## Substitution energy and maximum gap near the Fermi level of cadmium-doped crystals that contain oxygen

Using PBEsol in the unnamed code, we calculated the substitution energy and maximum gap near the Fermi level of 12 cadmium-doped crystals that contain oxygen, and the results are listed below.

| crystal | crystal structure | defect | substitution energy (eV) | max. gap near the Fermi level (eV) |
|---|---|---|---|---|
| AlAgO2 | Pna2_1 | Cd-doped, cell of 32 atoms | 6.7 | 0.52 |
| ZrO2 | P2_1/c | Cd-doped, cell of 24 atoms | 11.0 | 3.55 |
| Zn2GaNO2 | Cmc2_1 | Cd-doped, cell of 36 atoms | 3.9 | 0.62 |
| AlAsN2O | Cc | Cd-doped, cell of 30 atoms | 6.1 | 2.72 |
| InGaZnO4 | R3m | Cd-doped, cell of 28 atoms | 3.9 | 0.94 |
| SnO2 | Pbcn | Cd-doped, cell of 24 atoms | 5.6 | 1.01 |
| AlGa2InO6 | Cm | Cd-doped, cell of 30 atoms | 4.4 | 1.92 |
| Si2N2O | Cmc2_1 | Cd-doped, cell of 40 atoms | 8.8 | 4.14 |
| ZnO | zinc blende | Cd-doped, cell of 32 atoms | 1.1 | 0.49 |
| TaNbAl2O8 | Cm | Cd-doped, cell of 36 atoms | 7.6 | 3.13 |
| Pt2Bi2O7 | Fd-3m | Cd-doped, cell of 44 atoms | -0.2 | 0.68 |
| La2O3 | P-3m1 | Cd-doped, cell of 45 atoms | 7.8 | 3.53 |

In most cases, the crystals with a higher substitution energy also show a larger maximum gap near the Fermi level. Exceptions exist. For Cd-doped AlAgO2, the substitution energy is 6.7 eV and the maximum gap near the Fermi level 0.52 eV, for Cd-doped InGaZnO4 they are 3.9 eV and 0.94 eV, so the substitution energy of Cd-doped AlAgO2 is higher while its maximum gap near the Fermi level is smaller. The largest maximum gap near the Fermi level in the table belongs to Cd-doped Si2N2O (4.14 eV). The smallest maximum gap near the Fermi level belongs to Cd-doped ZnO (0.49 eV). Every defect is neutral. The energies count atoms as exchanged with the pure elements.